Collected below are the change in volume per atom and distance to the site's neighbours of 9 point defects in crystals that contain aluminium, obtained from PET-OMat-S calculations carried out with UPET.

| crystal | crystal structure | defect | change in volume (%) | mean distance to neighbours (Å) |
|---|---|---|---|---|
| AlFeBi2O6 | R3 | Ti-doped, cell of 40 atoms | -1.7 | 2.0586 |
| ScAl3 | Cu3Au type | 12.5% Ti | -1.3 | 2.8586 |
| LuAlO3 | R3m | Zn-doped, cell of 35 atoms | -1.2 | 2.1737 |
| TiAl | P-3m1 | V-doped, cell of 36 atoms | -0.6 | 2.8495 |
| AlGa2InAs4 | Pm | Si-doped, cell of 32 atoms | -0.1 | 2.4413 |
| AlP | I-4m2 | Zn-doped, −2% biaxial strain in the (001) plane, cell of 32 atoms | 0.5 | 2.3649 |
| Al2GaN3 | P6_3mc | 4.17% C | 0.7 | 1.9370 |
| AlCuTe2 | P3m1 | Hg-doped, cell of 36 atoms | 2.4 | 2.8902 |
| LaAlO3 | R-3c | 25% P | 9.9 | 2.1425 |

Ordering the crystals by distance to the site's neighbours does not bring any clear order into their values of change in volume per atom.